The table below lists the elastic constant C44, lattice parameter c and elastic constant C33 of 9 crystals of space group I-42d that contain sulfur. I calculate all values with PET-MAD-S 1.6 in UPET 0.3.1.

\begin{tabular}{lrrr}
\hline
crystal & C44 (GPa) & c (Å) & C33 (GPa) \\
\hline
GaCuS2 & 47 & 10.52 & 105 \\
YCuS2 & 10 & 12.01 & 95 \\
Cu2TeS & 13 & 10.95 & 91 \\
AgGaS2 & 25 & 10.34 & 70 \\
LiGaS2 & 35 & 10.33 & 66 \\
ScAgS2 & 10 & 11.53 & 64 \\
TlAgS2 & 20 & 11.66 & 61 \\
InAgS2 & 13 & 11.26 & 60 \\
NaGaS2 & 23 & 9.08 & 31 \\
\hline
\end{tabular}

YCuS2 has the largest lattice parameter c in the table, 12.01 Å, and NaGaS2 the smallest, 9.08 Å. As a rule, though not a strict one, a crystal with a larger lattice parameter c has a lower elastic constant C44. Compare GaCuS2 with NaGaS2. The lattice parameter c is 10.52 Å for GaCuS2 and 9.08 Å for NaGaS2. The elastic constant C44 is 47 GPa and 23 GPa. So GaCuS2 has the larger lattice parameter c and yet the higher elastic constant C44.